**The estimated Vickers hardness and longitudinal speed of sound of crystals that contain indium, as calculated**

Below, the estimated Vickers hardness and longitudinal speed of sound are listed for 17 crystals that contain indium. These values were obtained from calculations with GFN1-xTB in tblite. The column with the mean atomic mass is given by the formula alone and is not a calculated result.

| crystal | estimated Vickers hardness (GPa) | mean atomic mass (u) | longitudinal speed of sound (km/s) |
|---|---|---|---|
| Ga4InAs2P3 (P1) | 5.1 | 63.6 | 4.97 |
| AlGa2In3P6 (Cm) | 4.8 | 58.1 | 5.29 |
| In4AsP3 (Amm2) | 3.3 | 78.4 | 4.39 |
| In4P3N (P-43m) | 3.7 | 70.8 | 4.55 |
| Al2In3P4N (R3m) | 4.0 | 53.6 | 5.09 |
| Al4In4P7N (Cm) | 4.4 | 49.9 | 5.40 |
| Ga5InSbAs5 (P3m1) | 3.7 | 80.0 | 4.15 |
| Al6Ga4In2As3P9 (P1) | 4.6 | 48.9 | 5.51 |
| In2AsP (Pmm2) | 2.8 | 83.9 | 4.07 |
| AlInP2 (Cm) | 4.6 | 50.9 | 5.55 |
| GaInP2 (Cm) | 5.1 | 61.6 | 5.24 |
| AlGaIn2P4 (Pmm2) | 4.5 | 56.3 | 5.32 |
| In7AsP6 (Cm) | 3.5 | 76.0 | 4.52 |
| Al4GaInAs4P2 (Pmm2) | 4.2 | 54.5 | 5.01 |
| AlGaIn2P4 (P3m1) | 4.5 | 56.3 | 5.31 |
| Al5InAs2P4 (Cm) | 4.5 | 43.6 | 5.68 |
| In8As5P3 (P2) | 2.7 | 86.6 | 3.94 |

A mean estimated Vickers hardness of 4.6 GPa is found for the 8 crystals that contain gallium, compared with 3.7 GPa for the rest. A tendency can be seen for the estimated Vickers hardness to be higher where the longitudinal speed of sound is higher. Against this tendency, Al4In4P7N has a higher longitudinal speed of sound than Ga4InAs2P3 (5.40 km/s against 4.97 km/s) and still a lower estimated Vickers hardness (4.4 GPa against 5.1 GPa).